Using PET-MAD-S 1.6 in UPET, we calculated the density and mean nearest-neighbour distance of 19 crystals that contain tantalum, and the results are listed below. The mean atomic mass is not a calculated result. It follows directly from the formula.

```
crystal            structure  density (g/cm³)  mean nearest-neighbour distance (Å)  mean atomic mass (u)
TiTa                    R-3m            10.51                                 2.94                   114
Sc2Ta2Al3             P6/mmm             6.98                                 2.73                    76
Zr2HfTaGe4              Pmmm             9.47                                 2.72                   104
Sc2Ta2GaAs              F222             9.24                                 2.71                    99
TaNbAl4                   P2             6.39                                 2.70                    64
LuTa2BiSe8                Cm             6.85                                 2.55                   115
TaCu3Se4               P-43m             6.26                                 2.45                    86
Ta3AlB2                P-3m1            11.72                                 2.33                    99
HfTa5Si3C3                Cm            11.83                                 2.27                   100
TaNbC2                  P2/m            11.03                                 2.23                    74
HfTaMoC3                Imm2            12.18                                 2.21                    82
SrTaO3      cubic perovskite             8.06                                 2.18                    63
Ta3Nb3C2N                 P3            11.53                                 2.17                    96
Ta2NbCN2                  Pm            11.68                                 2.09                    82
TaNbW2O8                Cmm2             9.28                                 2.00                    64
TaTlF8                  Amm2             6.62                                 1.99                    54
LuTaO4                  P2/c             9.84                                 1.96                    70
LiTaO3                  R-3c             7.40                                 1.96                    47
Ta3VO10                 Amm2             5.50                                 1.82                    54
```

At the top end of the mean nearest-neighbour distance range sits TiTa with 2.94 Å, and at the bottom end sits Ta3VO10 with 1.82 Å. A larger mean nearest-neighbour distance mostly comes with a higher mean atomic mass in this table, though not in every case. Exceptions exist. Take TaNbAl4: its mean nearest-neighbour distance, 2.70 Å, is larger than that of Ta3Nb3C2N, 2.17 Å. Yet its mean atomic mass, 64 u, is lower than that of Ta3Nb3C2N, 96 u. Sc2Ta2Al3 and HfTa5Si3C3 are another exception: Sc2Ta2Al3 has the larger mean nearest-neighbour distance (2.73 Å against 2.27 Å), yet its mean atomic mass is lower (76 u against 100 u). The mean nearest-neighbour distance of SrTaO3 is 2.18 Å, almost the same as the 2.17 Å of Ta3Nb3C2N. Their mean atomic mass values are clearly apart, though, at 63 u and 96 u.